For 13 crystals of space group P-6m2 that contain copper, we calculated the mean nearest-neighbour distance and formation energy with MACE-MPA-0, using MACE 0.3.16. The results are collected in the following table.

| crystal | mean nearest-neighbour distance (Å) | formation energy (eV/atom) |
|---|---|---|
| Ga2CuAgO4 | 1.9768 | −1.42 |
| NaGa2CuO4 | 1.9780 | −1.57 |
| Li2NbCuO4 | 1.9923 | −1.79 |
| Ga2InCuO4 | 1.9970 | −1.50 |
| Na2NbCuO4 | 2.0454 | −1.71 |
| K2NbCuO4 | 2.1164 | −1.66 |
| InCuO2 | 2.1847 | −0.98 |
| MgCuS2 | 2.3612 | −0.57 |
| LaNi4Cu | 2.5403 | −0.27 |
| Al5CuRu4 | 2.5423 | −0.41 |
| NiCu9 | 2.5496 | 0.01 |
| InCu6Sn | 2.6370 | 0.01 |
| Ni3CuBi2 | 2.6582 | 0.26 |

On the whole, a higher formation energy tends to come with a larger mean nearest-neighbour distance. An exception: Ga2CuAgO4 has a formation energy of −1.42 eV/atom and Na2NbCuO4 one of −1.71 eV/atom, so the formation energy of Ga2CuAgO4 is higher. Even so, the mean nearest-neighbour distance of Ga2CuAgO4 (1.9768 Å) is smaller than that of Na2NbCuO4 (2.0454 Å). Ga2InCuO4 and K2NbCuO4 form a further exception: Ga2InCuO4 has the higher formation energy of the two (−1.50 eV/atom against −1.66 eV/atom), but its mean nearest-neighbour distance is smaller than that of K2NbCuO4 (1.9970 Å against 2.1164 Å). The formation energy increases step by step through the series Li2NbCuO4 −1.79 eV/atom, Na2NbCuO4 −1.71 eV/atom, K2NbCuO4 −1.66 eV/atom. The formation energy is highest for Ni3CuBi2 (0.26 eV/atom) and lowest for Li2NbCuO4 (−1.79 eV/atom).